### Calculated formation energy and mean nearest-neighbour distance for crystals that contain hafnium

The formation energy and mean nearest-neighbour distance given here for 18 crystals that contain hafnium are results of PBE calculations carried out with CP2K. The mean atomic mass column follows directly from the formula, not from the calculations.

| crystal | formation energy (eV/atom) | mean nearest-neighbour distance (Å) | mean atomic mass (u) |
|---|---|---|---|
| HfTi3O8 (C222) | -3.18 | 1.9551 | 38 |
| Y2Hf2O7 (C2/m) | -3.55 | 2.0128 | 59 |
| Hf3GeO8 (P-4m2) | -2.94 | 2.0049 | 61 |
| HfSi2Ge2C (Cm) | 0.16 | 2.1137 | 65 |
| HfSi4Ge5 (Cm) | 0.17 | 2.4411 | 65 |
| SrZrHfPbO6 (R3m) | -2.95 | 2.1658 | 66 |
| BaSr2Hf3O9 (P4/mmm) | -3.43 | 2.2370 | 66 |
| HfTiMo2Si4 (Pm) | -0.53 | 2.5504 | 66 |
| HfIn3N4 (Pm-3m) | -0.11 | 2.3630 | 72 |
| HfNbC2 (P4/mmm) | -0.84 | 2.2779 | 74 |
| Ba2HfO4 (I4/mmm) | -3.20 | 2.2774 | 74 |
| BaHf2PbO6 (P4/mmm) | -3.02 | 2.2515 | 80 |
| Hf2InS3 (P-3m1) | -1.24 | 2.7180 | 95 |
| Zr2HfAl (Heusler) | -0.13 | 3.0021 | 97 |
| Hf5P4C (R-3m) | -1.23 | 2.5293 | 103 |
| Hf5P4C (I4/m) | -1.22 | 2.4227 | 103 |
| HfPtSi2 (Pmma) | -0.62 | 2.5732 | 107 |
| Hf2Ni2Sn (P4/mbm) | -0.59 | 2.6442 | 119 |

A tendency is seen for the mean atomic mass to be higher in crystals whose mean nearest-neighbour distance is larger. HfSi4Ge5 does not follow this tendency. Compared with BaHf2PbO6, it has the larger mean nearest-neighbour distance (2.4411 Å against 2.2515 Å), but the lower mean atomic mass (65 u against 80 u). HfTiMo2Si4 is also an exception. Although a larger mean nearest-neighbour distance is recorded for HfTiMo2Si4 than for HfNbC2 (2.5504 Å vs. 2.2779 Å), a lower mean atomic mass is obtained for it (66 u vs. 74 u). Zr2HfAl has the largest mean nearest-neighbour distance of the table, 3.0021 Å, and HfTi3O8 the smallest, 1.9551 Å.

The calculations do not indicate whether each crystal can be made, and some of those listed exist only on paper.